Calculations with vdW-DF-C09 in SIESTA gave the formation energy and maximum atomic spin moment of 6 crystals that contain selenium. These values are collected in the table.

| crystal | formation energy (eV/atom) | max. spin moment of an atom (μB) |
|---|---|---|
| NiGeP2Se6 (C2) | −0.0999 | 1.112 |
| NiSnP2Se6 (C2) | −0.1271 | 1.054 |
| VWTe2Se2 (P3m1) | −0.3602 | 0.880 |
| VWTe2Se2 (P-6m2) | −0.3876 | 0.844 |
| VWTe2SeS (P3m1) | −0.4793 | 0.853 |
| Ti2FeTe3Se (Cm) | −0.5902 | 2.587 |

In maximum atomic spin moment, Ti2FeTe3Se leads the table with 2.587 μB. VWTe2Se2 (P-6m2) comes last with 0.844 μB. The table shows no clear relation between the maximum atomic spin moment and the formation energy. The mean maximum atomic spin moment is 0.859 μB for the 3 crystals that contain vanadium. It is 1.584 μB for the remaining ones.